We report the density of states near the Fermi level, mean nearest-neighbour distance, bulk modulus and density of 14 crystals that contain gold. The values were obtained from PBEsol calculations in VASP 6.6.1.

| crystal | structure | DOS within 0.2 eV of the Fermi level (states/eV per atom) | mean nearest-neighbour distance (Å) | bulk modulus (GPa) | density (g/cm³) |
|---|---|---|---|---|---|
| AuPd2Sn | P4/mmm | 0.628 | 2.8287 | 166.76 | 13.34 |
| AlAu2 | I4/mmm | 0.239 | 2.7237 | 155.27 | 14.45 |
| Hf2Au | I4/mmm | 0.368 | 2.9350 | 147.86 | 15.54 |
| Au2Sb | cubic Laves | 0.271 | 2.9363 | 127.14 | 14.14 |
| YAu3 | Cu3Au type | 0.530 | 3.0230 | 118.82 | 14.45 |
| GaAuPdSb | P3m1 | 0.341 | 2.6593 | 113.15 | 10.57 |
| Sc2AgAu | Heusler | 0.790 | 2.9154 | 105.01 | 8.59 |
| ZnGaAu | half-Heusler | 0.333 | 2.6071 | 97.19 | 10.11 |
| AuSn | Cmmm | 0.438 | 2.9852 | 91.21 | 12.37 |
| Mg2AgAu | Heusler | 0.266 | 2.8255 | 84.50 | 8.45 |
| MgAuSb | half-Heusler | 0.182 | 2.7934 | 80.04 | 8.49 |
| LiAuGe | P6_3/mmc | 0.280 | 2.6621 | 79.14 | 9.42 |
| InAuSn2 | P4/mmm | 0.393 | 3.1671 | 69.35 | 9.81 |
| In2AuSn2 | Fmm2 | 0.449 | 3.0970 | 56.27 | 9.22 |

In most cases, the crystals with the higher density also have the higher bulk modulus. A departure from this pattern appears for InAuSn2 and Sc2AgAu. The density is higher for InAuSn2 (9.81 g/cm³) than for Sc2AgAu (8.59 g/cm³), yet the bulk modulus is lower for InAuSn2 (69.35 GPa) than for Sc2AgAu (105.01 GPa). The highest bulk modulus in the table belongs to AuPd2Sn, at 166.76 GPa, and the lowest bulk modulus to In2AuSn2, at 56.27 GPa.